For 14 crystals that contain yttrium, the shear modulus, formation energy, Poisson's ratio and bulk modulus were calculated with SevenNet-0+D3(BJ) using SevenNet, and the results are collected in the following table.

```
crystal        structure  shear modulus (GPa)  formation energy (eV/atom)  Poisson's ratio  bulk modulus (GPa)
La2YCu3O6           C2/m                   22                      −2.351             0.40                 107
Y2Cu3BiO6           C2/m                   20                      −1.895             0.42                 115
YScTaNbO8             P2                   46                      −3.207             0.33                 122
YScTa2O8              P2                   52                      −3.304             0.33                 133
Y2AlGaO6              R3                   79                      −3.107             0.27                 148
LaYZr2O7            Imma                   78                      −3.530             0.29                 162
Y4AlGaIn4N10        P2/m                   63                      −0.806             0.33                 163
Y3Al2In3N8            Cm                   65                      −0.893             0.33                 166
Y2ScAlO6            C2/m                   68                      −3.509             0.32                 171
YSc3Al4In4N12       P3m1                   78                      −0.976             0.31                 179
YScInN3             Cmmm                   90                      −1.281             0.29                 185
YNbSi2O8             I-4                   82                      −2.913             0.31                 186
YScGaN3             P3m1                   74                      −1.334             0.34                 207
YScAlN3             P3m1                   96                      −1.654             0.31                 219
```

The shear modulus spans from 20 GPa for Y2Cu3BiO6 up to 96 GPa for YScAlN3. In most cases, a crystal with a higher shear modulus has a lower Poisson's ratio. An exception to the tendency is found in YScAlN3 and Y2AlGaO6, where the shear modulus is higher for YScAlN3 (96 GPa versus 79 GPa) while the Poisson's ratio of YScAlN3 is higher (0.31 versus 0.27). Another counterexample is provided by YNbSi2O8 and LaYZr2O7. With 82 GPa, YNbSi2O8 has a higher shear modulus than LaYZr2O7, which has 78 GPa, but the Poisson's ratio of YNbSi2O8, 0.31, is higher than that of LaYZr2O7, 0.29. Taken on their own, the 8 crystals that contain oxygen give a mean shear modulus of 56 GPa, against 78 GPa for the rest.